**Table of volume per atom, density and formation energy for crystals of space group I-4m2**

The table below lists the volume per atom, density and formation energy of 8 crystals of space group I-4m2, as I calculated them with MACE-MPA-0 in MACE.

```
crystal    volume per atom (Å³)  density (g/cm³)  formation energy (eV/atom)
Y2GeS4                     23.9             3.76                      -1.463
ZrHfS4                     23.7             4.64                      -1.434
Zn2SnO3                    14.4             5.70                      -1.333
ScAlIn2N4                  11.6             6.40                      -0.554
Sn4TeSeS2                  27.8             5.57                      -0.358
WMoN                       12.2            13.34                      -0.193
RuMoN                      11.7             9.98                       0.007
SnSb                       28.5             7.01                       0.032
```

The density tends to grow with the formation energy, with some exceptions. One deviation concerns SnSb and WMoN: with 0.032 eV/atom against -0.193 eV/atom, SnSb has the higher formation energy, yet its density, 7.01 g/cm³, is lower than the 13.34 g/cm³ of WMoN.